Using SCAN as implemented in GPAW 26.7.0, the ionisation energy, band gap and electron affinity were calculated for 9 single layers. The results are shown below. A relaxation with PBEsol preceded these calculations and provided the crystal structures.

| crystal | ionisation energy (eV) | band gap (eV) | electron affinity (eV) |
|---|---|---|---|
| Sb2As2Te3S3 | 4.9 | 0.3 | 4.59 |
| InS | 6.7 | 2.3 | 4.40 |
| SbI3 | 6.3 | 2.4 | 3.91 |
| BiSbI6 | 6.4 | 2.5 | 3.91 |
| GaIn2S3 | 6.6 | 2.5 | 4.08 |
| BiI3 | 6.7 | 2.8 | 3.91 |
| CrCl3 | 7.5 | 3.1 | 4.40 |
| SnSeO4 | 8.2 | 3.8 | 4.42 |
| SnSO4 | 8.3 | 4.8 | 3.57 |

On the whole, a larger band gap goes with a higher ionisation energy in this table. Not every pair follows this. Although BiSbI6 has a larger band gap than InS (2.5 eV against 2.3 eV), its ionisation energy is lower (6.4 eV against 6.7 eV).